Tabulated density of states near the Fermi level and maximum atomic spin moment of point defects in crystals that contain oxygen

Calculations with r2SCAN, carried out in VASP, provide the density of states near the Fermi level and maximum atomic spin moment of the 6 point defects in crystals that contain oxygen listed below.

```
crystal	crystal structure	defect	DOS within 0.4 eV of the Fermi level (states/eV per atom)	max. spin moment of an atom (μB)
LaNiO3	R-3c	Hf-doped, cell of 40 atoms	0.122	1.31
Ba2MnMoO6	Fm-3m	12.5% Rb	0.135	4.30
TiTa2O6	C2/m	8.33% N	0.290	0.92
CoPdO2	R-3m	Co-on-Pd antisite, cell of 28 atoms	0.187	2.43
CaRuO3	Pnma	S-doped, cell of 40 atoms	0.314	1.54
VO2	rutile	6.25% Se	0.208	1.39
```

At 4.30 μB, the maximum atomic spin moment of Ba2MnMoO6 with 12.5% Rb is the largest in this set. That of TiTa2O6 with 8.33% N, at 0.92 μB, is the smallest. The values of maximum atomic spin moment do not follow those of density of states near the Fermi level in any recognizable pattern here.